### Calculated mean nearest-neighbour distance and minimum direct gap of crystals that contain carbon

For 8 crystals that contain carbon, we calculated the mean nearest-neighbour distance and minimum direct gap with LDA, using CP2K. The results are collected in the table below. The mean atomic mass is not produced by the calculations but is fixed by the formula.

| crystal | structure | mean nearest-neighbour distance (Å) | mean atomic mass (u) | minimum direct gap (eV) |
|---|---|---|---|---|
| CaCO3 | R-3c | 1.4939 | 20.0 | 5.1 |
| MgCN2 | I-42d | 1.4255 | 16.1 | 4.2 |
| KCdCO3F | P-6m2 | 1.7431 | 32.9 | 1.8 |
| SiC | P6_3/mmc | 1.7651 | 20.0 | 1.7 |
| SiC3O8 | C2 | 1.3872 | 16.0 | 6.7 |
| SiSnC3 | R3m | 1.8380 | 36.6 | 0.8 |
| GeSnC14 | P-4m2 | 1.6466 | 22.5 | 2.1 |
| GeSiC2 | P3m1 | 1.8936 | 31.2 | 3.6 |

Crystals with a higher mean atomic mass tend to have a larger mean nearest-neighbour distance as well, though not necessarily without exceptions. The trend does not hold for GeSnC14 and SiC. Although the mean atomic mass of GeSnC14 is higher (22.5 u versus 20.0 u), its mean nearest-neighbour distance (1.6466 Å) is smaller than that of SiC (1.7651 Å). Looking at the mean nearest-neighbour distance, the largest value belongs to GeSiC2 (1.8936 Å) and the smallest to SiC3O8 (1.3872 Å).